Below are gap between filled and empty levels, distance to the site's neighbours and change in volume per atom for 7 zirconium-doped crystals. All values come from PBEsol calculations run in the unnamed code.

| crystal | crystal structure | defect | gap between filled and empty levels (eV) | mean distance to neighbours (Å) | change in volume (%) |
|---|---|---|---|---|---|
| SrHfTiPbO6 | Pmm2 | Zr-doped, cell of 40 atoms | 2.38 | 2.078 | 0.3 |
| BaTiO3 | Amm2 | Zr-doped, cell of 40 atoms | 2.26 | 2.083 | 2.0 |
| Ti4Bi2O11 | C2/m | Zr-doped, cell of 34 atoms | 2.20 | 2.073 | 2.8 |
| HfNb3O6 | R-3 | Zr-doped, cell of 40 atoms | 0.97 | 2.100 | 0.1 |
| ThPtSn | half-Heusler | Zr-doped, cell of 24 atoms | 0.63 | 2.778 | -2.0 |
| PbTiO3 | P4mm | Zr-doped, cell of 40 atoms | 0.00 | 2.258 | 0.9 |
| YAl4N5 | C2/m | Zr-doped, cell of 60 atoms | 0.00 | 2.192 | 1.1 |

A larger gap between filled and empty levels tends to come with a smaller distance to the site's neighbours. The trend does not always hold. Zr-doped ThPtSn has a larger gap between filled and empty levels than Zr-doped YAl4N5 (0.63 eV against 0.00 eV), yet its distance to the site's neighbours is larger: 2.778 Å compared with 2.192 Å.